The following data cover 12 crystals that contain selenium. Their volume per atom and band gap were calculated with r2SCAN, using VASP. The column of mean atomic mass follows directly from each formula rather than from the calculations.

\begin{tabular}{lrrrr}
\hline
crystal & structure & volume per atom (Å³) & band gap (eV) & mean atomic mass (u) \\
\hline
CoNiSe3 & R-3 & 16.92 & 0.0 & 70.9 \\
Zn2SeS & P6\_3mc & 21.12 & 2.1 & 60.4 \\
K2Na2H4Se3S & Cm & 22.57 & 3.1 & 33.1 \\
AlAgSe2 & Pmn2\_1 & 24.84 & 0.3 & 73.2 \\
NaBiSe2 & P4/mmm & 25.75 & 0.0 & 97.5 \\
Hg2TeSe & P4/mmm & 26.10 & 0.0 & 151.9 \\
GeSnSb4Se8 & P2/m & 26.29 & 0.0 & 93.6 \\
AlTlSe2 & I4/mcm & 26.61 & 0.9 & 97.3 \\
TlSe & rock salt & 27.19 & 0.0 & 141.7 \\
GeSb2Te2Se2 & R-3m & 27.28 & 0.0 & 104.2 \\
Sn2Sb2Se5 & Cm & 28.82 & 0.0 & 97.3 \\
Hg3TeSe2 & P6\_3mc & 31.67 & 0.0 & 147.9 \\
\hline
\end{tabular}

There is a general tendency for a larger volume per atom to be accompanied by a higher mean atomic mass. Compare Sn2Sb2Se5 with Hg2TeSe: the volume per atom is 28.82 Å³ for Sn2Sb2Se5 and 26.10 Å³ for Hg2TeSe, so larger for Sn2Sb2Se5, whereas the mean atomic mass of Sn2Sb2Se5, 97.3 u, is lower than that of Hg2TeSe, 151.9 u. The largest volume per atom in the table belongs to Hg3TeSe2, at 31.67 Å³, and the smallest to CoNiSe3, at 16.92 Å³.